Below are 9 crystals of three elements with their product of resistivity and mean free path, volume per atom and Drude plasma energy. Every value comes from a PBEsol calculation in VASP 6.6.1.

| crystal | resistivity × mean free path (×10⁻¹⁶ Ω m²) | volume per atom (Å³) | Drude plasma energy (eV) |
|---|---|---|---|
| ZrTa2C3 (Immm) | 9.1 | 11.47 | 6.689 |
| TiTaW2 (Pmmm) | 5.0 | 16.07 | 7.493 |
| Cu4AgSn (F-43m) | 9.2 | 13.95 | 6.762 |
| AlNiCu2 (R3m) | 9.5 | 11.89 | 5.736 |
| GaInP2 (R-3m) | 8.6 | 18.36 | 7.045 |
| InAgAu2 (I-4m2) | 10.7 | 17.81 | 7.528 |
| Fe2CoPt (Pmmm) | 6.9 | 12.17 | 5.899 |
| ZrTi2N3 (I4/mmm) | 7.9 | 10.28 | 6.613 |
| AlRh2Ir (P4/mmm) | 6.9 | 13.58 | 5.900 |

The Drude plasma energy and the volume per atom tend to rise together: a higher Drude plasma energy usually comes with a larger volume per atom. The tendency does not hold for ZrTa2C3 and Fe2CoPt. The Drude plasma energy of ZrTa2C3 is higher (6.689 eV against 5.899 eV), but its volume per atom is smaller (11.47 Å³ against 12.17 Å³). The largest volume per atom belongs to GaInP2 (18.36 Å³), the smallest volume per atom to ZrTi2N3 (10.28 Å³).